## Calculated mean nearest-neighbour distance and maximum zone-centre phonon frequency without LO shift of crystals that contain strontium

Calculations with MACE-MPA-0 in MACE 0.3.16 gave the mean nearest-neighbour distance and maximum zone-centre phonon frequency without LO shift of 13 crystals that contain strontium, which are listed here. The column of mean atomic mass follows from composition alone.

| crystal | structure | mean atomic mass (u) | mean nearest-neighbour distance (Å) | max. phonon at Γ, no LO shift (cm⁻¹) |
|---|---|---|---|---|
| SrFePbBi | I4/mmm | 140 | 3.036 | 173 |
| Sr3GeTe | P3m1 | 93 | 3.292 | 188 |
| SrHf3O6 | R32 | 72 | 2.100 | 653 |
| SrHfO3 | cubic perovskite | 63 | 2.242 | 569 |
| BaSrHfTiO6 | F-43m | 55 | 2.180 | 780 |
| SrNbCrPbO6 | F-43m | 54 | 2.181 | 787 |
| SrCaCd2O4 | P4/mmm | 52 | 2.303 | 547 |
| Sr2HfSiO6 | Fm-3m | 48 | 2.034 | 795 |
| Sr3ZrMoO7 | I4mm | 47 | 2.188 | 638 |
| SrAl2PbO6 | R32 | 44 | 2.016 | 678 |
| SrScGaO4 | I4mm | 38 | 1.966 | 721 |
| SrSc2NbO6 | R32 | 37 | 2.015 | 723 |
| SrSc2ZrO6 | Pmc2_1 | 36 | 2.127 | 649 |

As a rule, though with exceptions, the crystals with a larger mean nearest-neighbour distance have a lower maximum zone-centre phonon frequency without LO shift. The tendency does not hold for SrNbCrPbO6 and SrAl2PbO6. Although SrNbCrPbO6 has the larger mean nearest-neighbour distance, 2.181 Å compared with 2.016 Å, its maximum zone-centre phonon frequency without LO shift of 787 cm⁻¹ is higher than the 678 cm⁻¹ of SrAl2PbO6. Sr2HfSiO6 and SrScGaO4 form a further exception: Sr2HfSiO6 has the larger mean nearest-neighbour distance (2.034 Å against 1.966 Å), yet its maximum zone-centre phonon frequency without LO shift is higher than that of SrScGaO4 (795 cm⁻¹ against 721 cm⁻¹).